Minimum direct gap, density, formation energy and volume per atom for a set of crystals that contain oxygen

For 19 crystals that contain oxygen, the minimum direct gap, density, formation energy and volume per atom below were calculated with PBEsol+D3(BJ) in SIESTA.

| crystal | minimum direct gap (eV) | density (g/cm³) | formation energy (eV/atom) | volume per atom (Å³) |
|---|---|---|---|---|
| SiO2 (I-4m2) | 6.36 | 1.6 | -2.65 | 21.042 |
| Na2O (rutile) | 1.09 | 2.2 | -1.33 | 15.938 |
| MgCO3 (R-3c) | 5.50 | 3.0 | -2.25 | 9.193 |
| Al2O3 (R-3) | 5.90 | 3.8 | -3.11 | 8.885 |
| MgCdS2O8 (Amm2) | 4.54 | 4.0 | -1.70 | 11.409 |
| ZnCdS2O8 (Amm2) | 3.88 | 4.5 | -1.40 | 11.357 |
| Al3GaO6 (R3) | 4.78 | 4.7 | -2.98 | 8.802 |
| MgSnO2 (P2_1/m) | 2.13 | 4.7 | -1.90 | 15.312 |
| Al3InO6 (R3) | 3.65 | 5.2 | -2.78 | 9.395 |
| Zn2Al3InO8 (Cm) | 2.31 | 5.2 | -2.37 | 10.397 |
| MgSnO3 (R32) | 2.11 | 5.6 | -2.22 | 11.384 |
| MgZn2O3 (P-3m1) | 2.11 | 6.0 | -2.03 | 9.381 |
| ZnGeO3 (R-3) | 2.53 | 6.3 | -1.80 | 9.852 |
| LuAlGa2O6 (Cm) | 2.75 | 6.4 | -2.71 | 11.305 |
| CdSnO2 (P2_1/m) | 0.98 | 6.6 | -1.16 | 16.573 |
| SbO2 (C2/c) | 2.02 | 6.8 | -1.31 | 12.511 |
| NaLiBi2O6 (R3) | 0.61 | 7.2 | -1.29 | 12.582 |
| BaSrPb2O6 (Imm2) | 0.43 | 8.0 | -1.98 | 15.276 |
| Au4SO (P-43m) | 1.30 | 11.8 | 0.25 | 19.584 |

Of these, Au4SO has the highest formation energy (0.25 eV/atom) and Al2O3 the lowest formation energy (-3.11 eV/atom). Where the minimum direct gap is larger, the formation energy tends to be lower. ZnCdS2O8 and MgSnO3 go against it. Although the minimum direct gap of ZnCdS2O8 (3.88 eV) is larger than that of MgSnO3 (2.11 eV), its formation energy (-1.40 eV/atom) is higher than the -2.22 eV/atom of MgSnO3. For the 3 crystals that contain sulfur, the mean formation energy is -0.95 eV/atom. For the rest it is -2.12 eV/atom.